### Maximum shift of a host atom, defect formation energy and outward shift of the neighbours for a set of aluminium vacancies

This table holds the maximum shift of a host atom, defect formation energy and outward shift of the neighbours that I calculated for 12 aluminium vacancies. The calculations were done with PBE in the unnamed plane-wave code.

```
crystal,crystal structure,defect,max. shift of a host atom (Å),defect formation energy (eV),mean outward shift of neighbours (Å)
Al4Bi2O9,Pbam,"Al vacancy (6-fold site), cell of 29 atoms",0.67,11.40,0.3
GaAlN2,Cm,"Al vacancy (site 1 of 2), −3.6% biaxial strain in the (100) plane, cell of 31 atoms",0.27,8.82,0.2
AlIn2N3,Cmc2_1,"Al vacancy, cell of 23 atoms",0.33,8.62,0.3
Sc3AlN4,C2/m,"Al vacancy, cell of 31 atoms",0.19,7.30,0.2
TiNbAl2Ru4,R-3m,"Al vacancy, cell of 31 atoms",0.04,4.93,0.0
AlInP2,R3m,"Al vacancy (site 2 of 4), cell of 47 atoms",0.12,4.87,0.1
Al5As3P2,R3m,"Al vacancy (site 3 of 5), cell of 69 atoms",0.18,4.85,0.0
AlInAs2,Ima2,"Al vacancy (site 2 of 2), cell of 31 atoms",0.46,3.53,-0.2
Hf4AlN3,P6_3/mmc,"Al vacancy, cell of 47 atoms",0.06,3.30,0.0
AlGa2As2N,Pm,"Al vacancy (next to 4 As), cell of 23 atoms",0.53,2.30,-0.3
Al3NiCu2,P2/m,"Al vacancy (next to 4 Cu and 4 Ni), cell of 23 atoms",0.18,1.36,0.0
YAl2,cubic Laves,"Al vacancy, cell of 47 atoms",0.03,1.32,0.0
```

On the whole, a higher defect formation energy goes with a larger outward shift of the neighbours in this table. The Al vacancy in AlInAs2 and the Al vacancy in Al3NiCu2 are an exception. The Al vacancy in AlInAs2 has the higher defect formation energy (3.53 eV against 1.36 eV). Yet its outward shift of the neighbours is smaller, at -0.2 Å against 0.0 Å. I also find the tendency broken by the Al vacancy in AlGa2As2N and the Al vacancy in YAl2. The defect formation energy of the Al vacancy in AlGa2As2N is higher, 2.30 eV compared with 1.32 eV, but its outward shift of the neighbours of -0.3 Å is smaller than the 0.0 Å of the Al vacancy in YAl2.

I treat the defects as neutral and give their energies for exchange of atoms with the pure elements.